## Calculated maximum shift of a host atom, density of states near the Fermi level and defect formation energy of point defects in crystals that contain copper

Using VASP with PBEsol, we computed maximum shift of a host atom, density of states near the Fermi level and defect formation energy for 9 point defects in crystals that contain copper. The values follow.

| crystal | crystal structure | defect | max. shift of a host atom (Å) | DOS within 0.4 eV of the Fermi level (states/eV per atom) | defect formation energy (eV) |
|---|---|---|---|---|---|
| TiCu4As2P2 | P4/mmm | P vacancy (8-fold site), cell of 35 atoms | 0.8 | 0.4 | 0.331 |
| Mg3Cu5 | C222 | Mg vacancy (next to 10 Cu and 2 Mg), cell of 31 atoms | 0.8 | 0.3 | 1.257 |
| AlCuTe2 | R-3m | H interstitial, cell of 29 atoms | 0.4 | 0.4 | 0.732 |
| Zr2CuSb3 | P-4m2 | Zr vacancy, cell of 23 atoms | 0.2 | 0.6 | 3.033 |
| Sr2Cu2SiGe | Pmm2 | Ge vacancy, cell of 23 atoms | 0.2 | 0.5 | 1.667 |
| Ba2CuHgO4 | P4/mmm | O vacancy (5-fold site), cell of 31 atoms | 0.1 | 0.1 | 2.237 |
| Cu3Ag | Cu3Au type | Ag vacancy, cell of 31 atoms | 0.1 | 0.3 | 1.294 |
| Ti2AlCu | P4/mmm | Ti-on-Cu antisite, cell of 32 atoms | 0.1 | 1.0 | 0.930 |
| Al2CuPt | P4/mmm | Cu-on-Pt antisite, cell of 32 atoms | 0.1 | 0.3 | 1.657 |

No clear link between the density of states near the Fermi level and the maximum shift of a host atom appears here. These defects carry no charge, and their energies assume atoms exchanged with the pure elements.